Table of mean nearest-neighbour distance and formation energy for crystals that contain tantalum

This table covers 10 crystals that contain tantalum. For each of them it gives the mean nearest-neighbour distance and formation energy. The values come from PET-OMat-S calculations run in UPET.

```json
[
  {"crystal": "Ta3Fe", "structure": "Fm-3m", "mean nearest-neighbour distance (Å)": 2.759, "formation energy (eV/atom)": 0.02},
  {"crystal": "Ta2CrMoP4", "structure": "P3m1", "mean nearest-neighbour distance (Å)": 2.448, "formation energy (eV/atom)": -0.72},
  {"crystal": "TiTa3B4", "structure": "Pm-3m", "mean nearest-neighbour distance (Å)": 2.289, "formation energy (eV/atom)": -0.63},
  {"crystal": "Ta2WSi3", "structure": "Cmcm", "mean nearest-neighbour distance (Å)": 2.521, "formation energy (eV/atom)": 0.14},
  {"crystal": "TaW3Si8", "structure": "C2/m", "mean nearest-neighbour distance (Å)": 2.636, "formation energy (eV/atom)": -0.35},
  {"crystal": "Ta2VCN2", "structure": "Amm2", "mean nearest-neighbour distance (Å)": 2.022, "formation energy (eV/atom)": -0.85},
  {"crystal": "TaAl3", "structure": "I4/mmm", "mean nearest-neighbour distance (Å)": 2.733, "formation energy (eV/atom)": -0.32},
  {"crystal": "LiTaN2", "structure": "R-3m", "mean nearest-neighbour distance (Å)": 1.933, "formation energy (eV/atom)": -0.94},
  {"crystal": "Ta3VB4", "structure": "Pm", "mean nearest-neighbour distance (Å)": 2.111, "formation energy (eV/atom)": -0.79},
  {"crystal": "Zr2HfTi4TaSi8", "structure": "Cm", "mean nearest-neighbour distance (Å)": 2.524, "formation energy (eV/atom)": -0.77}
]
```

The mean nearest-neighbour distance ranges from 1.933 Å for LiTaN2 to 2.759 Å for Ta3Fe. Crystals with a larger mean nearest-neighbour distance mostly have a higher formation energy as well. TaW3Si8 and Ta2WSi3 go against this tendency. TaW3Si8 has the larger mean nearest-neighbour distance, 2.636 Å against 2.521 Å. Yet its formation energy is lower, −0.35 eV/atom against 0.14 eV/atom. A further exception involves Zr2HfTi4TaSi8 and TiTa3B4. The mean nearest-neighbour distance is 2.524 Å for Zr2HfTi4TaSi8 and 2.289 Å for TiTa3B4. So Zr2HfTi4TaSi8 has the larger mean nearest-neighbour distance. Its formation energy of −0.77 eV/atom is nevertheless lower than the −0.63 eV/atom of TiTa3B4. Ta2WSi3 and Zr2HfTi4TaSi8 have nearly the same mean nearest-neighbour distance, 2.521 Å and 2.524 Å. Their formation energies differ clearly, 0.14 eV/atom against −0.77 eV/atom.